Calculations with WC in SIESTA 5.4.2 provided the minimum direct gap and effective electron mass of the 16 crystals that contain oxygen in the table. All crystal structures were relaxed beforehand with PBE. Values of the mean atomic mass were obtained from the formula, not from the calculations.

| crystal | structure | minimum direct gap (eV) | electron mass (mₑ) | mean atomic mass (u) |
|---|---|---|---|---|
| MgZn7O8 | Pm | 1.06 | 0.2 | 38.1 |
| ScIn3O6 | R3 | 1.97 | 0.2 | 48.5 |
| Al2GaInO6 | R3 | 3.00 | 0.3 | 33.5 |
| Al2O3 | C2/m | 4.57 | 0.4 | 20.4 |
| ScInO3 | R3c | 2.59 | 0.4 | 41.6 |
| LuScAl2O6 | P-3m1 | 3.95 | 0.4 | 37.0 |
| LaTaPb2O6 | R-3 | 2.72 | 0.4 | 83.0 |
| SiGeSnO6 | P2 | 2.61 | 0.5 | 35.0 |
| LaYAl2O6 | I-42m | 3.60 | 0.6 | 37.8 |
| Ba2NbGaO6 | Pmm2 | 1.51 | 0.7 | 53.3 |
| BiSbO4 | I4_1/a | 2.18 | 0.7 | 65.8 |
| HfSeO5 | Pnma | 2.58 | 0.7 | 48.2 |
| Mn2CdO4 | Fddd | 0.90 | 0.8 | 40.9 |
| MgMn2O4 | Fddd | 1.05 | 1.0 | 28.3 |
| Hf2SiGeO8 | I-4 | 4.41 | 1.2 | 48.8 |
| SrMn2O4 | Fddd | 1.89 | 1.5 | 37.4 |

The data give no indication of a systematic dependence of the effective electron mass on the minimum direct gap. The 3 crystals that contain manganese have a mean effective electron mass of 1.1 mₑ, compared with 0.5 mₑ for the others.